Listed here are Fermi velocity, density of states near the Fermi level and mean nearest-neighbour distance for 8 crystals of three elements. The values were obtained from calculations with PBEsol in GPAW 26.7.0.

| crystal | mean Fermi velocity (×10⁵ m/s) | DOS within 0.2 eV of the Fermi level (states/eV per atom) | mean nearest-neighbour distance (Å) |
|---|---|---|---|
| Hf2VRu (P4/mmm) | 3.503 | 1.3 | 2.79 |
| TiCu2Mo (P4mm) | 2.147 | 1.0 | 2.59 |
| TiAlMo (P3m1) | 3.189 | 0.7 | 2.77 |
| LiSc2Ir (Heusler) | 4.012 | 0.6 | 2.80 |
| TaWN (P3m1) | 6.343 | 0.6 | 2.13 |
| NbCrC (P3m1) | 3.809 | 0.5 | 2.03 |
| TaVC2 (R-3m) | 4.937 | 0.4 | 2.13 |
| Na2AgSn (F-43m) | 7.086 | 0.4 | 3.04 |

In these data, the mean nearest-neighbour distance gives no clear indication of the density of states near the Fermi level. Although the mean nearest-neighbour distance is almost equal for Hf2VRu (2.79 Å) and TiAlMo (2.77 Å), the density of states near the Fermi level differs clearly, at 1.3 states/eV per atom against 0.7 states/eV per atom.